Maximum atomic spin moment and density of states near the Fermi level of crystals that contain iron

Here we list 17 crystals that contain iron together with their maximum atomic spin moment and density of states near the Fermi level. The values are results of LDA calculations that we run in SIESTA. A relaxation with PBEsol provides the crystal structures for these calculations.

```
crystal     structure  max. spin moment of an atom (μB)  DOS within 0.2 eV of the Fermi level (states/eV per atom)
FeCoSn2          P2_1                              1.40                                                      0.771
FeSb2          I4/mcm                              1.82                                                      1.012
FeCo6Sb        P4/mmm                              2.18                                                      1.682
FePtB            Ima2                              2.20                                                      0.767
Fe6PtGe        P4/mmm                              2.28                                                      0.888
MnFe2Ni3         P2/m                              2.38                                                      1.064
FeCo7          P4/mmm                              2.45                                                      1.253
MnFe3NiPd          Pm                              2.47                                                      1.326
MnFe3NiPt          Pm                              2.47                                                      1.337
MnFe3Co2        P-3m1                              2.57                                                      1.143
Fe4Co5Pt         Cmmm                              2.61                                                      1.048
Fe5Co3          Im-3m                              2.63                                                      0.560
CrFeCo3Cu3      P-4m2                              2.68                                                      1.093
Fe3CoPd3           Cm                              2.80                                                      0.922
FeNi6Pt          Pmm2                              2.86                                                      1.262
MnFeNi5Pd      P4/mmm                              2.99                                                      0.847
Mn2FeNi4Pt       Pmm2                              3.03                                                      1.272
```

Across the table, maximum atomic spin moment and density of states near the Fermi level vary without a clear pattern between them.